# Calculated density of states near the Fermi level, work function and surface energy of films with (001) faces that contain platinum

Below are 8 films with (001) faces that contain platinum with their density of states near the Fermi level, work function and surface energy, each calculated with r2SCAN using GPAW 26.7.0.

```
crystal	crystal structure	film	DOS within 0.2 eV of the Fermi level (states/eV per atom)	work function (eV)	surface energy (J/m²)
Cu2Pt(001)	P2_1/m	12.8 Å	0.395	5.178	1.376
PtSi(001)	Pnma	8.9 Å	0.344	4.915	1.584
Ag2Pt3(001)	C2/m	13.5 Å	0.752	4.365	1.345
Pt2Mo(001)	Immm	4.1 Å	1.730	5.693	2.576
BaPtGe(001)	P2_13	10.1 Å	0.503	2.890	0.960
AlPt(001)	P2_13	12.2 Å	0.220	4.490	1.521
PtGe(001)	Pnma	9.1 Å	0.398	4.780	1.229
Pt(001)	fcc	5.9 Å	1.711	5.707	2.043
```

The table places Pt2Mo(001) at the top in surface energy with 2.576 J/m² and BaPtGe(001) at the bottom with 0.960 J/m². The table shows a tendency for the work function to be larger when the surface energy is higher. PtSi(001) runs against this trend. Its surface energy is higher than that of Cu2Pt(001) (1.584 J/m² against 1.376 J/m²), yet its work function is smaller (4.915 eV against 5.178 eV).